## Table of density and formation energy for crystals of space group C2/m

For 7 crystals of space group C2/m we computed the density and formation energy with PBEsol in the unnamed plane-wave code, and the results are collected in the table.

```
crystal   density (g/cm³)  formation energy (eV/atom)
MgV2O6                3.1                     -2.4973
In2IBr                5.6                     -0.6577
In3Sn                 7.4                     -0.0050
Cd4PbSe5              7.5                     -0.4994
TiWGe                10.6                     -0.2212
Co3Ni8Pt             10.7                      0.0036
CoW7                 18.4                      0.1244
```

If you compare two crystals from the table, the one with the higher density usually also has the higher formation energy. The tendency does not hold for Cd4PbSe5 and In3Sn. The density of Cd4PbSe5 is higher, 7.5 g/cm³ compared with 7.4 g/cm³, but its formation energy, -0.4994 eV/atom, is lower than that of In3Sn, -0.0050 eV/atom. In the formation energy column the two ends are CoW7 and MgV2O6: CoW7 has the highest formation energy with 0.1244 eV/atom, and MgV2O6 the lowest formation energy with -2.4973 eV/atom.